The table lists the density and volume per atom of 9 crystals that contain hafnium, calculated with PET-OMat-S in UPET.

```
crystal           density (g/cm³)  volume per atom (Å³)
HfSe2 (P4_2/nmc)            7.701                24.181
ZrHfTa2Si4 (Pm)             9.447                16.346
Hf3N2 (R3m)                13.374                13.993
ZrHfMo2O8 (C222)            5.847                13.954
BaHfCuO4 (I4mm)             7.697                13.664
HfMoCN (R3m)               11.171                11.165
HfTi2VO8 (Cmm2)             5.642                11.114
Hf3Mo3CN5 (P3m1)           11.364                11.024
CaHfAl2O6 (Imm2)            6.005                10.191
```

No crystal in the table exceeds the density of Hf3N2 (13.374 g/cm³), and none falls below that of HfTi2VO8 (5.642 g/cm³). No clear relation between density and volume per atom is apparent in this table. In g/cm³, the density is 1.6605 times the ratio of the mean atomic mass, in u, to the volume per atom, in Å³. Averaged over the 3 crystals that contain nitrogen, the density is 11.970 g/cm³. For the remaining crystals the mean is 7.056 g/cm³. Whether each of these crystals can actually be made is not established by such calculations. Some are known only on paper.